The mean nearest-neighbour distance and density of crystals of space group I-42d

Below are calculated values for 8 crystals of space group I-42d. The table gives the mean nearest-neighbour distance and density, computed with SevenNet-l3i5 in SevenNet.

| crystal | mean nearest-neighbour distance (Å) | density (g/cm³) |
|---|---|---|
| InCuSe2 | 2.497 | 5.5 |
| CdGeAs2 | 2.535 | 5.3 |
| AlCuTe2 | 2.613 | 5.1 |
| AlAgSe2 | 2.490 | 4.8 |
| AlCuSe2 | 2.431 | 4.6 |
| GeSiC2 | 1.923 | 4.6 |
| ZnSiAs2 | 2.416 | 4.5 |
| CdGeP2 | 2.418 | 4.4 |

- Of all crystals in the table, InCuSe2 has the highest density and CdGeP2 the lowest.
- The density and the mean nearest-neighbour distance tend to rise together. A higher density usually comes with a larger mean nearest-neighbour distance.
- InCuSe2 and AlCuTe2 go against this. InCuSe2 has a higher density (5.5 g/cm³ against 5.1 g/cm³), yet its mean nearest-neighbour distance is smaller (2.497 Å against 2.613 Å).
- Of the crystals in the table, 3 contain copper. They average 5.1 g/cm³ in density. The remaining crystals average 4.7 g/cm³.